The table lists the maximum zone-centre phonon frequency without LO shift, mean nearest-neighbour distance and minimum optical phonon frequency of 13 crystals of space group P-4m2, calculated with PET-MAD-S 1.6 in UPET.

```
crystal      max. phonon at Γ, no LO shift (cm⁻¹)  mean nearest-neighbour distance (Å)  min. optical phonon at Γ (cm⁻¹)
RbBaInP2                                      262                                3.084                              −70
LuNbN2F2                                      597                                2.069                               51
La3Sc3Zn2C2                                   519                                2.537                              −38
Al3Ga3Cd2                                     219                                2.931                               44
Si7Ge                                         502                                2.363                              109
ZrHfO4                                        667                                2.064                               64
SiGe3                                         389                                2.421                               93
B2SbAs                                        697                                2.146                              159
Hf2NiPtGe2                                    242                                2.559                               98
Ca2Ge3Pb3                                     185                                3.230                              −73
Cd2TeSe                                       160                                2.720                               38
Au2PdSn2Sb                                    147                                2.822                              −31
ZnPbSe2                                       172                                2.609                               36
```

In most cases, a crystal whose minimum optical phonon frequency is higher has a smaller mean nearest-neighbour distance. Al3Ga3Cd2 and La3Sc3Zn2C2 run against this tendency. Al3Ga3Cd2 has the higher minimum optical phonon frequency, 44 cm⁻¹ against −38 cm⁻¹, but its mean nearest-neighbour distance, 2.931 Å, is larger than the 2.537 Å of La3Sc3Zn2C2. The same deviation also occurs for Si7Ge and ZrHfO4. With 109 cm⁻¹, Si7Ge has the higher minimum optical phonon frequency of the two (ZrHfO4: 64 cm⁻¹), yet its mean nearest-neighbour distance of 2.363 Å is larger than the 2.064 Å of ZrHfO4. The highest minimum optical phonon frequency belongs to B2SbAs (159 cm⁻¹), the lowest minimum optical phonon frequency to Ca2Ge3Pb3 (−73 cm⁻¹).

A negative entry in the phonon table denotes an imaginary frequency. Its presence shows that the structure is not stable in this form.